For 9 crystals with the bcc structure, lattice parameter a and bulk modulus as calculated with SevenNet-0 using SevenNet.

| crystal | a (Å) | bulk modulus (GPa) |
|---|---|---|
| W | 3.19 | 300.4 |
| Mo | 3.17 | 251.9 |
| Ta | 3.32 | 198.1 |
| Fe | 2.85 | 95.7 |
| Ti | 3.25 | 93.5 |
| Sb | 3.78 | 49.8 |
| Li | 3.43 | 17.7 |
| Na | 4.20 | 6.9 |
| K | 5.33 | 2.1 |

The highest bulk modulus belongs to W at 300.4 GPa, the lowest bulk modulus to K at 2.1 GPa. Mostly, a crystal with a higher bulk modulus has a smaller lattice parameter a. Against the trend, W has a higher bulk modulus than Fe, 300.4 GPa against 95.7 GPa, while its lattice parameter a of 3.19 Å is larger than the 2.85 Å of Fe.